A table of crystals of space group P-3m1 with their linear thermal expansion coefficient at 300 K and shear modulus

Here are 15 crystals of space group P-3m1 together with their linear thermal expansion coefficient at 300 K and shear modulus. These values are calculated, not measured: the method is PET-OMAD-S, and the program is UPET 0.3.1.

\begin{tabular}{lrr}
\hline
crystal & linear thermal expansion at 300 K (×10⁻⁶/K) & shear modulus (GPa) \\
\hline
Cs2RbI3 & 44.9 & 8.13 \\
KAu3Se2 & 34.7 & 6.75 \\
LiMg2Ag3 & 25.1 & 19.04 \\
Sn3Te2S & 24.9 & 23.11 \\
CdPb2Se3 & 20.5 & 20.72 \\
Mg2SnS3 & 17.2 & 41.27 \\
SrMg2Sb2 & 16.6 & 25.42 \\
CaMg2Sb2 & 16.2 & 26.56 \\
Sc3Au2Pt & 14.6 & 42.28 \\
SrCd2P2 & 12.6 & 35.33 \\
Sc3Au2Rh & 11.8 & 42.03 \\
La2S3 & 9.6 & 16.57 \\
Al3NiRu2 & 8.8 & 110.45 \\
CaAl2Si2 & 8.0 & 35.30 \\
RhRu & 6.8 & 160.74 \\
\hline
\end{tabular}

Reading down the shear modulus column, RhRu has the highest value at 160.74 GPa, and KAu3Se2 has the lowest at 6.75 GPa. Here the two properties run against each other: where the shear modulus is higher, the linear thermal expansion coefficient at 300 K is usually smaller. A departure from this is found for Mg2SnS3 and La2S3. Although the shear modulus of Mg2SnS3 is higher (41.27 GPa versus 16.57 GPa), its linear thermal expansion coefficient at 300 K is larger (17.2 ×10⁻⁶/K versus 9.6 ×10⁻⁶/K).